Data for point defects in crystals that contain germanium: calculated defect formation energy and density of states near the Fermi level

The following data cover 11 point defects in crystals that contain germanium. For each, the table gives the defect formation energy and density of states near the Fermi level, calculated with r2SCAN in VASP 6.6.1.

\begin{tabular}{lrrrr}
\hline
crystal & crystal structure & defect & defect formation energy (eV) & DOS within 0.4 eV of the Fermi level (states/eV per atom) \\
\hline
Si5GeSn2 & R3m & Sn-on-Ge antisite, cell of 32 atoms & 0.3 & 0.04 \\
SiGe2C & P-4m2 & Ge-on-Si antisite, cell of 32 atoms & 0.1 & 0.06 \\
SiGeSn2 & P3m1 & Sn-on-Ge antisite (next to 1 Si and 3 Sn), cell of 32 atoms & 0.3 & 0.11 \\
WSiGe & Cm & W vacancy (next to 8 Ge and 2 Si), cell of 35 atoms & 1.8 & 0.17 \\
Ge2Sn3 & R-3m & Sn vacancy (next to 4 Sn), cell of 29 atoms & 1.5 & 0.23 \\
HfTiSi3Ge & Cm & Si vacancy (next to 1 Ge, 1 Si and 4 Ti), cell of 23 atoms & 0.5 & 0.29 \\
W3MoSi7Ge & Pm & Si vacancy (site 2 of 7), cell of 23 atoms & 2.7 & 0.35 \\
Hf3Ge2 & P4/mbm & Hf interstitial, cell of 41 atoms & 6.4 & 0.47 \\
Ta2SiGe & Pmm2 & Ta vacancy (next to 4 Ge, 2 Si and 6 Ta), cell of 31 atoms & 2.2 & 0.47 \\
ThRu2Ge2 & I4/mmm & Ru-on-Th antisite, cell of 25 atoms & 5.1 & 0.47 \\
Sc5Ta5Ge6 & Pm & Ge vacancy (site 1 of 6), cell of 31 atoms & 3.5 & 0.60 \\
\hline
\end{tabular}

The density of states near the Fermi level ranges from 0.04 states/eV per atom for the Sn-on-Ge antisite in Si5GeSn2 to 0.60 states/eV per atom for the Ge vacancy in Sc5Ta5Ge6. The density of states near the Fermi level and the defect formation energy tend to go together here. Where the density of states near the Fermi level is higher, the defect formation energy is mostly higher as well. Compare the Si vacancy in HfTiSi3Ge with the W vacancy in WSiGe: the density of states near the Fermi level of the Si vacancy in HfTiSi3Ge is higher (0.29 states/eV per atom against 0.17 states/eV per atom), while its defect formation energy is lower (0.5 eV against 1.8 eV). This runs against the tendency. The 3 crystals that contain tin have a mean density of states near the Fermi level of 0.13 states/eV per atom. For the others the mean is 0.36 states/eV per atom. The defects are treated as neutral, and the pure elements serve as the source and sink of the exchanged atoms.